Calculations with PET-OMat-S in UPET 0.3.1 gave the volume per atom and density shown here. The table contains 15 crystals that contain tellurium. The mean atomic mass was taken from the formula, not from the calculations.

```
crystal	structure	volume per atom (Å³)	density (g/cm³)	mean atomic mass (u)
PtTe	rock salt	21.722	12.3	161.3
CdHg3Te4	P-43m	36.898	6.9	153.1
Pb2TeS	P-4m2	42.151	5.7	143.5
GaAuTe2	R3m	31.900	6.8	130.5
SnPbTeS	Pmmn	30.011	6.7	121.4
Cd5Te3Se2	R3m	33.711	5.4	110.3
Pr3BePTe4	P-43m	33.767	5.3	108.1
Sc2CdTe4	I-4	38.054	4.4	101.8
Zn3HgTe2Se2	Pmm2	28.245	6.0	101.2
Sn2TeS	C2/m	28.836	5.7	99.3
TaCu3Te2S2	Cmm2	23.903	6.0	86.4
Ba2CuTeO2	P4/mmm	22.844	6.0	83.0
Li3SbTe4	Cmmm	25.970	5.2	81.6
Zn4TeSe2S	I-42m	24.067	5.0	72.4
Al2TeSe4	I4/m	28.564	4.1	71.1
```

Crystals with a higher density mostly have a higher mean atomic mass as well. This is a tendency, and exceptions occur. Against the trend, the mean atomic mass of Ba2CuTeO2 is lower than that of Pr3BePTe4, at 83.0 u against 108.1 u. This holds although the density of Ba2CuTeO2 is higher, at 6.0 g/cm³ against 5.3 g/cm³. Pr3BePTe4 is less dense than Ba2CuTeO2. Its atoms are heavier. Each atom of Pr3BePTe4 occupies 33.767 Å³, each atom of Ba2CuTeO2 only 22.844 Å³. That difference in volume explains the density fully.